**Calculation of shear modulus, longitudinal speed of sound, mean nearest-neighbour distance and density for crystals of 5 elements**

The shear modulus, longitudinal speed of sound, mean nearest-neighbour distance and density of 11 crystals of 5 elements were obtained from SevenNet-0 calculations performed with SevenNet 0.13.0 and are collected in the table.

| crystal | structure | shear modulus (GPa) | longitudinal speed of sound (km/s) | mean nearest-neighbour distance (Å) | density (g/cm³) |
|---|---|---|---|---|---|
| K2SiSnCO7 | P2_1/m | 14.50 | 4.639 | 1.717 | 3.0 |
| LiTaNbAgO6 | C2 | 17.69 | 4.062 | 2.024 | 5.9 |
| NaLiMgC2O6 | R3 | 26.30 | 5.394 | 1.521 | 2.5 |
| Hf2TiSnC2O2 | Pm | 34.42 | 4.263 | 2.122 | 8.3 |
| Ta2V2Si4As3P | I4mm | 40.96 | 5.059 | 2.540 | 7.6 |
| Mg2In2CdSiO8 | Cm | 42.34 | 5.938 | 1.950 | 5.2 |
| Ba4ZrTi2SnO12 | Pmm2 | 71.72 | 5.967 | 2.144 | 6.0 |
| MgHfZnSnO6 | R3 | 73.26 | 6.148 | 2.039 | 6.8 |
| Ba4Hf2TiNbO12 | I4/mmm | 85.90 | 6.109 | 2.229 | 7.2 |
| KNaNbSbO6 | F-43m | 100.14 | 7.854 | 2.172 | 4.8 |
| ZrHfSiGeO8 | Imm2 | 106.64 | 7.550 | 1.880 | 6.3 |

The longitudinal speed of sound ranges from 4.062 km/s for LiTaNbAgO6 to 7.854 km/s for KNaNbSbO6. The shear modulus and the longitudinal speed of sound are found to rise together in most cases. A departure from this tendency is seen for LiTaNbAgO6 and K2SiSnCO7. Although the shear modulus of LiTaNbAgO6 (17.69 GPa) is higher than that of K2SiSnCO7 (14.50 GPa), its longitudinal speed of sound is lower, at 4.062 km/s against 4.639 km/s. A mean longitudinal speed of sound of 4.765 km/s is obtained for the 3 crystals that contain carbon, compared with 6.086 km/s for the rest.